**Table of outward shift of the neighbours and maximum shift of a host atom for arsenic vacancies in crystals that contain arsenic**

The table lists outward shift of the neighbours and maximum shift of a host atom for 8 arsenic vacancies in crystals that contain arsenic, all calculated with LDA in CP2K 2026.2.

```
crystal,crystal structure,defect,mean outward shift of neighbours (Å),max. shift of a host atom (Å)
AlGa5Sb2As4,Cm,"As vacancy (site 2 of 4), cell of 23 atoms",-0.213,0.9
Al2Ga5As6P,R3m,"As vacancy (site 1 of 6), cell of 41 atoms",-0.240,0.8
Ga2InAsP2,Cm,"As vacancy, cell of 35 atoms",-0.189,0.7
CdSnAs2,P-4m2,"As vacancy, cell of 31 atoms",-0.145,0.4
Ge2As2Te5,P-3m1,"As vacancy, cell of 35 atoms",-0.013,0.3
AlAs,zinc blende,"As vacancy, cell of 53 atoms",-0.208,0.2
As,R-3m,"As vacancy, cell of 31 atoms",-0.133,0.1
Sc2ZrAs2Se2,Pmmm,"As vacancy (6-fold site), cell of 27 atoms",0.040,0.1
```

At the top of the range sits the As vacancy in Sc2ZrAs2Se2, with an outward shift of the neighbours of 0.040 Å. The As vacancy in Al2Ga5As6P is at the bottom with -0.240 Å. There is a general tendency for a larger maximum shift of a host atom to come with a smaller outward shift of the neighbours. Compared with the As vacancy in AlAs, the As vacancy in CdSnAs2 has a larger maximum shift of a host atom, 0.4 Å against 0.2 Å, and nevertheless a larger outward shift of the neighbours, -0.145 Å against -0.208 Å. Those that contain aluminium, 3 in number, average an outward shift of the neighbours of -0.220 Å. For the other crystals the mean is -0.088 Å.